**Outward shift of the neighbours and defect formation energy calculated for point defects in crystals that contain zinc**

The table summarizes the outward shift of the neighbours and defect formation energy computed for 11 point defects in crystals that contain zinc, using the PET-OMat-S+D3(BJ) method as implemented in UPET.

```
crystal     crystal structure                                                defect  mean outward shift of neighbours (Å)  defect formation energy (eV)
Zn6Te5Se                 P3m1            Te vacancy (site 4 of 5), cell of 35 atoms                                -0.493                           3.1
MgZn5Se3S3               P3m1            Se vacancy (site 3 of 3), cell of 35 atoms                                -0.342                           3.5
MnZnTe2                 P-4m2                          Mn vacancy, cell of 31 atoms                                -0.220                           0.7
MgZn2S3                   R3m   S vacancy (next to 1 Mg and 3 Zn), cell of 23 atoms                                -0.169                           4.1
MgZnSe2                  P3m1                          Zn vacancy, cell of 35 atoms                                -0.154                           3.4
Cu2ZnSnS4               I-42m                          Cu vacancy, cell of 31 atoms                                -0.100                           0.6
ZnSnN2                    R3m                   Zn-on-Sn antisite, cell of 28 atoms                                -0.030                           1.3
MgZn4Cd3O8               P3m1     Mg-on-Zn antisite (site 2 of 2), cell of 32 atoms                                -0.015                          -2.5
MgZnCl4                  P2/m  Cl vacancy (next to 1 Mg and 2 Zn), cell of 23 atoms                                -0.003                           4.2
ZnGeP2                  I-42d                   Zn-on-Ge antisite, cell of 32 atoms                                 0.001                           1.1
ZnAl4CdO8               F-43m                   Cd-on-Al antisite, cell of 28 atoms                                 0.244                           7.2
```

Among the crystals listed, the Cd-on-Al antisite in ZnAl4CdO8 exhibits the highest defect formation energy, at 7.2 eV, while the Mg-on-Zn antisite in MgZn4Cd3O8 exhibits the lowest, at -2.5 eV. For the crystals considered here, defect formation energy and outward shift of the neighbours vary largely independently of each other.

Neutral defects are considered, with energies referenced to the pure elements as the source and sink of atoms.